This page collects calculated longitudinal speed of sound and elastic constant C33 for 9 crystals of space group I-4. The calculations used MACE-MPA-0 in MACE. Whether each of these crystals can be made is an open question here. These calculations do not answer it. Some have never been made.

\begin{tabular}{lrr}
\hline
crystal & longitudinal speed of sound (km/s) & C33 (GPa) \\
\hline
MgHgPb2As4 & 2.95 & 57 \\
MgHgSn2As4 & 3.42 & 54 \\
MgHgGe2As4 & 3.76 & 59 \\
In5SbP4 & 4.44 & 83 \\
YV2BiO8 & 5.95 & 187 \\
Zn4SiGeO8 & 6.11 & 164 \\
ZrHfSiGeO8 & 7.14 & 298 \\
ScZn2PN4 & 7.15 & 226 \\
YTaSi2O8 & 7.24 & 254 \\
\hline
\end{tabular}

The highest longitudinal speed of sound in the table belongs to YTaSi2O8, at 7.24 km/s. The lowest belongs to MgHgPb2As4, at 2.95 km/s. On the whole, the elastic constant C33 is higher in crystals whose longitudinal speed of sound is higher.

The tendency does not hold for MgHgSn2As4 compared with MgHgPb2As4. MgHgSn2As4 has the higher longitudinal speed of sound, 3.42 km/s against 2.95 km/s. Its elastic constant C33 of 54 GPa is still lower than the 57 GPa of MgHgPb2As4. One element moves down its group in MgHgGe2As4 3.76 km/s, MgHgSn2As4 3.42 km/s, MgHgPb2As4 2.95 km/s. Each step lowers the longitudinal speed of sound.